Calculated values of the density of states near the Fermi level and outward shift of the neighbours for 15 point defects in crystals that contain palladium are summarized below. The calculations used r2SCAN as implemented in VASP.

| crystal | crystal structure | defect | DOS within 0.4 eV of the Fermi level (states/eV per atom) | mean outward shift of neighbours (Å) |
|---|---|---|---|---|
| CaPd3O4 | Pm-3n | Ca vacancy, cell of 31 atoms | 0.26 | 0.11 |
| Ga7Pd3 | Im-3m | Ga-on-Pd antisite, cell of 40 atoms | 0.20 | 0.10 |
| CaPd2P2 | I4/mmm | Ca vacancy, cell of 24 atoms | 0.41 | 0.00 |
| PdSe2 | Pa-3 | Pd vacancy, cell of 23 atoms | 0.55 | 0.05 |
| PdPt7Si7Ge | Pm | Si vacancy (site 4 of 5), cell of 31 atoms | 0.22 | 0.01 |
| PdRuSi4 | R-3m | Si vacancy (10-fold site), cell of 23 atoms | 0.39 | 0.00 |
| Li2CdPd | Heusler | Pd-on-Cd antisite, cell of 32 atoms | 0.29 | −0.12 |
| Ca2Pd3Ge | R-3m | Ca-on-Ge antisite, cell of 24 atoms | 0.43 | 0.10 |
| PdPt3Si3Ge | Pm | Si vacancy (next to 2 Pd, 4 Pt and 2 Si), cell of 31 atoms | 0.23 | 0.02 |
| LiPd2Ge | Heusler | Pd-on-Ge antisite, cell of 32 atoms | 0.42 | 0.12 |
| PdPtGe | P-62m | Pt-on-Ge antisite (next to 3 Pd and 6 Pt), cell of 27 atoms | 0.45 | 0.09 |
| Nb2PdSe3S3 | – | Nb vacancy (next to 4 S and 3 Se), sheet, cell of 26 atoms | 0.19 | 0.04 |
| PdBi | NiAs type | Pd vacancy, cell of 31 atoms | 0.46 | −0.05 |
| Pd6Si2Ge | P-62m | Si vacancy, cell of 26 atoms | 0.33 | 0.04 |
| SrPd2AsP | I4mm | As-on-P antisite, cell of 25 atoms | 0.40 | 0.17 |

The outward shift of the neighbours ranges from −0.12 Å for the Pd-on-Cd antisite in Li2CdPd to 0.17 Å for the As-on-P antisite in SrPd2AsP. The outward shift of the neighbours does not follow the density of states near the Fermi level in any evident way here.